### Table of formation energy, band gap and lattice parameter a for crystals with the half-Heusler structure

This table covers 6 crystals with the half-Heusler structure. Its columns hold the formation energy, band gap and lattice parameter a, which we obtain from r2SCAN calculations in VASP 6.6.1.

<table>
<tr><th>crystal</th><th>formation energy (eV/atom)</th><th>band gap (eV)</th><th>a (Å)</th></tr>
<tr><td>ZrIrAs</td><td>−1.0872</td><td>0.65</td><td>6.13</td></tr>
<tr><td>TiRhSb</td><td>−0.9483</td><td>0.94</td><td>6.11</td></tr>
<tr><td>NbRhSn</td><td>−0.5787</td><td>0.88</td><td>6.17</td></tr>
<tr><td>ScAgSn</td><td>−0.4903</td><td>0.00</td><td>6.49</td></tr>
<tr><td>TiInAu</td><td>−0.3902</td><td>0.53</td><td>6.29</td></tr>
<tr><td>InCuGe</td><td>0.2150</td><td>0.00</td><td>6.20</td></tr>
</table>

The band gap and the formation energy mostly move in opposite directions in this table. TiRhSb and ZrIrAs break the tendency. The band gap is larger for TiRhSb (0.94 eV, against 0.65 eV), while the formation energy is higher for TiRhSb (−0.9483 eV/atom, against −1.0872 eV/atom). We find the highest formation energy for InCuGe, at 0.2150 eV/atom, and the lowest formation energy for ZrIrAs, at −1.0872 eV/atom.